**Volume per atom, width of the top valence band and band gap for a set of crystals of three elements**

Below are volume per atom, width of the top valence band and band gap of 9 crystals of three elements, calculated with r2SCAN using the unnamed plane-wave code.

| crystal | structure | volume per atom (Å³) | top valence band width (eV) | band gap (eV) |
|---|---|---|---|---|
| ScAgSe2 | P-3m1 | 21.8 | 1.78 | 0.98 |
| Sr3BiN | Pm-3m | 28.5 | 1.68 | 0.60 |
| CsVN2 | Fd-3m | 18.0 | 1.29 | 0.77 |
| ZnSiP2 | chalcopyrite | 18.9 | 1.27 | 1.55 |
| LaAgS2 | R-3m | 23.3 | 0.91 | 2.60 |
| CdSiP2 | chalcopyrite | 21.2 | 0.86 | 1.60 |
| Na2PdH4 | I4/mmm | 12.9 | 0.69 | 2.53 |
| LaAlO3 | R-3c | 10.9 | 0.53 | 4.39 |
| K2TiF6 | P-3m1 | 14.4 | 0.18 | 5.48 |

Of all entries, Sr3BiN has the largest volume per atom (28.5 Å³) and LaAlO3 the smallest (10.9 Å³). On the whole, width of the top valence band follows volume per atom: where the volume per atom is larger, the width of the top valence band tends to be larger. Compare LaAgS2 with CsVN2. LaAgS2 has the larger volume per atom, 23.3 Å³ against 18.0 Å³, and still its width of the top valence band of 0.91 eV is smaller than the 1.29 eV of CsVN2.